## Effective electron mass and effective hole mass for a set of crystals of space group P-6m2

Listed below are the effective electron mass and effective hole mass of 9 crystals of space group P-6m2, as calculated with LDA in GPAW 26.7.0. All structures were first relaxed with rev-vdW-DF2, and these relaxed structures were used here. Mean atomic masses are derived from the formulas and do not come from the calculations.

```json
[
  {"crystal": "B2PN", "mean atomic mass (u)": 16.7, "electron mass (mₑ)": 0.29, "hole mass (mₑ)": 0.12},
  {"crystal": "WMoO4", "mean atomic mass (u)": 57.3, "electron mass (mₑ)": 0.65, "hole mass (mₑ)": 0.48},
  {"crystal": "AlGaB2N4", "mean atomic mass (u)": 21.8, "electron mass (mₑ)": 0.75, "hole mass (mₑ)": 0.53},
  {"crystal": "WMoTe2Se2", "mean atomic mass (u)": 115.5, "electron mass (mₑ)": 0.70, "hole mass (mₑ)": 0.63},
  {"crystal": "ZnGeSeS", "mean atomic mass (u)": 62.3, "electron mass (mₑ)": 0.16, "hole mass (mₑ)": 0.64},
  {"crystal": "WMo3S8", "mean atomic mass (u)": 60.7, "electron mass (mₑ)": 0.61, "hole mass (mₑ)": 0.78},
  {"crystal": "W3MoSe8", "mean atomic mass (u)": 106.6, "electron mass (mₑ)": 0.53, "hole mass (mₑ)": 0.94},
  {"crystal": "CrWSe4", "mean atomic mass (u)": 92.0, "electron mass (mₑ)": 1.39, "hole mass (mₑ)": 1.40},
  {"crystal": "CrMoSe4", "mean atomic mass (u)": 77.3, "electron mass (mₑ)": 1.40, "hole mass (mₑ)": 1.44}
]
```

Across the table, a higher mean atomic mass is mostly found in crystals whose effective hole mass is larger. For CrMoSe4 and WMoTe2Se2 the tendency is reversed: effective hole mass 1.44 mₑ against 0.63 mₑ, mean atomic mass 77.3 u against 115.5 u, so CrMoSe4 has the larger effective hole mass but the lower mean atomic mass.

Whether every crystal listed here can actually be made is not something these calculations show, and some are known only on paper.